Surface energy, band gap and ionisation energy of films with (10-11) faces

Here we have 9 films with (10-11) faces, and for each of them the surface energy, band gap and ionisation energy as calculated with PBE. The calculations were run in VASP.

```json
[
  {"crystal": "AlGaO3(10-11)", "crystal structure": "R-3", "film": "16.3 Å", "surface energy (J/m²)": 1.646, "band gap (eV)": 2.506, "ionisation energy (eV)": 7.030},
  {"crystal": "ZnSnO3(10-11)", "crystal structure": "R-3", "film": "8.8 Å", "surface energy (J/m²)": 1.453, "band gap (eV)": 1.197, "ionisation energy (eV)": 6.822},
  {"crystal": "BaCd2Sb2(10-11)", "crystal structure": "P-3m1", "film": "7.5 Å", "surface energy (J/m²)": 0.248, "band gap (eV)": 0.655, "ionisation energy (eV)": 3.773},
  {"crystal": "In2S3(10-11)", "crystal structure": "R-3c", "film": "5.5 Å", "surface energy (J/m²)": 0.268, "band gap (eV)": 1.395, "ionisation energy (eV)": 6.103},
  {"crystal": "Rb2O(10-11)", "crystal structure": "R-3m", "film": "18.2 Å", "surface energy (J/m²)": 0.161, "band gap (eV)": 0.271, "ionisation energy (eV)": 1.750},
  {"crystal": "Al4C3(10-11)", "crystal structure": "R-3m", "film": "14.4 Å", "surface energy (J/m²)": 1.456, "band gap (eV)": 1.383, "ionisation energy (eV)": 4.282},
  {"crystal": "BaMg2Sb2(10-11)", "crystal structure": "P-3m1", "film": "11.2 Å", "surface energy (J/m²)": 0.634, "band gap (eV)": 0.808, "ionisation energy (eV)": 4.610},
  {"crystal": "BaCd2As2(10-11)", "crystal structure": "P-3m1", "film": "3.5 Å", "surface energy (J/m²)": 0.388, "band gap (eV)": 0.920, "ionisation energy (eV)": 3.934},
  {"crystal": "BaCd2P2(10-11)", "crystal structure": "P-3m1", "film": "10.3 Å", "surface energy (J/m²)": 0.352, "band gap (eV)": 0.978, "ionisation energy (eV)": 3.707}
]
```

No crystal in the table exceeds AlGaO3(10-11) in band gap, which reaches 2.506 eV there, and none falls below Rb2O(10-11), at 0.271 eV. There is a tendency here: where the ionisation energy is higher, the band gap is mostly larger as well. One exception is BaMg2Sb2(10-11) compared with BaCd2P2(10-11). Although the ionisation energy of BaMg2Sb2(10-11) is higher, at 4.610 eV against 3.707 eV, its band gap of 0.808 eV is smaller than the 0.978 eV of BaCd2P2(10-11).